**Results for crystals of four elements: volume per atom and transverse speed of sound**

Listed here are the volume per atom and transverse speed of sound of 9 crystals of four elements. Each value was computed with PET-MAD-S 1.6 in UPET 0.3.1.

\begin{tabular}{lrrr}
\hline
crystal & structure & volume per atom (Å³) & transverse speed of sound (km/s) \\
\hline
B4SbAsP2 & Cm & 13.65 & 5.13 \\
Al3GaPN3 & P1 & 12.64 & 4.90 \\
VWCN & P3m1 & 9.67 & 3.30 \\
Zr2HfTa2N5 & R-3m & 11.44 & 3.10 \\
LuCuPF & R3m & 15.14 & 2.62 \\
Nb4Ru2CN & P-3m1 & 13.75 & 2.61 \\
Zn5CdTe5S & P3m1 & 28.01 & 2.00 \\
CsKClF & P4/mmm & 32.85 & 1.77 \\
MgHg7Se2S6 & P3m1 & 26.57 & 1.40 \\
\hline
\end{tabular}

Of these crystals, CsKClF has the largest volume per atom, at 32.85 Å³. VWCN has the smallest volume per atom, at 9.67 Å³. Most pairs of crystals follow one pattern. The one with the larger volume per atom has the lower transverse speed of sound. One exception is B4SbAsP2 against VWCN. B4SbAsP2 has the larger volume per atom (13.65 Å³ against 9.67 Å³), but its transverse speed of sound is higher: 5.13 km/s against 3.30 km/s. B4SbAsP2 and Nb4Ru2CN have nearly the same volume per atom, 13.65 Å³ and 13.75 Å³. Their transverse speed of sound differs clearly, 5.13 km/s against 2.61 km/s.